## Crystals that contain titanium, net spin moments per atom from calculation

We report calculated net spin moments per atom for 13 crystals that contain titanium. Calculations used revTPSS in VASP. Geometries were taken from a preceding PBEsol relaxation. Mean atomic masses are derived from the formulae and do not result from the calculations.

| crystal | net moment per atom (μB) | mean atomic mass (u) |
|---|---|---|
| SrTi2B2O7 (R32) | 0.17 | 26 |
| TiV3O8 (P2/m) | 0.25 | 27 |
| SrYTiB2O7 (R3) | 0.08 | 30 |
| TiCrCN (Cm) | 0.00 | 31 |
| Ti2Cr2CN3 (Cmmm) | 0.43 | 32 |
| TiGaO3 (R3c) | 0.20 | 33 |
| TiVMn2B2 (Fmm2) | 0.16 | 38 |
| HfTi2NbO8 (P422) | 0.08 | 41 |
| BaEuTi2O6 (P4/mmm) | 0.68 | 48 |
| Ba2TiRuO6 (Pmm2) | 0.07 | 52 |
| EuTi2PbO6 (P4/mmm) | 0.68 | 55 |
| Ti2V3Ge3 (P6_3/mcm) | 0.35 | 58 |
| TiCoGe (P31m) | 0.10 | 60 |

The data give no consistent trend linking net spin moment per atom to mean atomic mass.